A survey of crystals of four elements: computed formation energy and minimum direct gap

The table below collects the formation energy and minimum direct gap of 14 crystals of four elements, all of which were calculated at the r2SCAN level with GPAW 26.7.0.

```
crystal               formation energy (eV/atom)  minimum direct gap (eV)
Al4GaSb4As (Cm)                          −0.3260                      1.2
Cd3Hg3SeS5 (P3m1)                        −0.5352                      0.4
Zn3PbTe2Se2 (Pm)                         −0.5576                      1.4
Pb4TeSe2S (C2/m)                         −0.6137                      0.7
Al4SeC2S (I-4)                           −0.6682                      1.9
AlAgSeS (Cc)                             −0.8292                      2.1
Mg2Zn2Te3Se (Fmm2)                       −0.8725                      2.1
SrLi4Te2Br2 (P4/mmm)                     −1.4938                      2.9
TaNbAg2O6 (C2)                           −2.1103                      2.0
RbK2ScCl6 (Fm-3m)                        −2.2817                      4.6
NaMoO3F (P2_1/m)                         −2.4012                      3.6
BaHfSO2 (P4/mmm)                         −2.9756                      2.9
TaNbAl2O8 (P2)                           −3.1315                      4.0
SrSc2TiO6 (R32)                          −3.3495                      2.7
```

Of the crystals in the table, Al4GaSb4As has the highest formation energy, at −0.3260 eV/atom, while SrSc2TiO6 has the lowest, at −3.3495 eV/atom. Taken together, the entries show the formation energy falling as the minimum direct gap grows in most cases, so that a larger minimum direct gap mostly goes with a lower formation energy. One pair that goes against it is RbK2ScCl6 and SrSc2TiO6. Although RbK2ScCl6 has the larger minimum direct gap, 4.6 eV compared with 2.7 eV, its formation energy of −2.2817 eV/atom is higher than the −3.3495 eV/atom of SrSc2TiO6. Those 5 crystals in the table that contain oxygen show a mean formation energy of −2.7936 eV/atom, the rest one of −0.9087 eV/atom.